# Table of density of states near the Fermi level and maximum atomic spin moment for point defects in crystals that contain gallium

Here we compare 8 point defects in crystals that contain gallium. We calculate their density of states near the Fermi level and maximum atomic spin moment with PBEsol, using GPAW.

\begin{tabular}{lrrrr}
\hline
crystal & crystal structure & defect & DOS within 0.4 eV of the Fermi level (states/eV per atom) & max. spin moment of an atom (μB) \\
\hline
LiGaTe2 & R3m & Ti-doped, cell of 28 atoms & 0.175 & 0.5 \\
MnGa4 & Im-3m & Cu-doped, cell of 30 atoms & 0.367 & 0.8 \\
Ga3Co2Ir & P4/mmm & Ir vacancy, cell of 23 atoms & 0.502 & 0.4 \\
GaFe3 & P6\_3/mmc & Cd-doped, cell of 24 atoms & 0.782 & 2.2 \\
Ga2Fe6C & P4/mmm & 25\% Zn & 0.809 & 2.2 \\
Mn3Ga & I4/mmm & Ga vacancy, cell of 31 atoms & 0.918 & 2.7 \\
MnGaCo2 & Heusler & Mn vacancy, cell of 31 atoms & 0.920 & 2.6 \\
GaCo3 & P6\_3/mmc & Li-doped, cell of 24 atoms & 1.268 & 1.4 \\
\hline
\end{tabular}

Of all entries, the Ga vacancy in Mn3Ga shows the largest maximum atomic spin moment (2.7 μB), while the Ir vacancy in Ga3Co2Ir shows the smallest maximum atomic spin moment (0.4 μB). Crystals with a larger maximum atomic spin moment mostly have a higher density of states near the Fermi level as well. The Ga vacancy in Mn3Ga and Li-doped GaCo3 break the tendency. The maximum atomic spin moment is larger for the Ga vacancy in Mn3Ga (2.7 μB, against 1.4 μB), while the density of states near the Fermi level is lower for the Ga vacancy in Mn3Ga (0.918 states/eV per atom, against 1.268 states/eV per atom).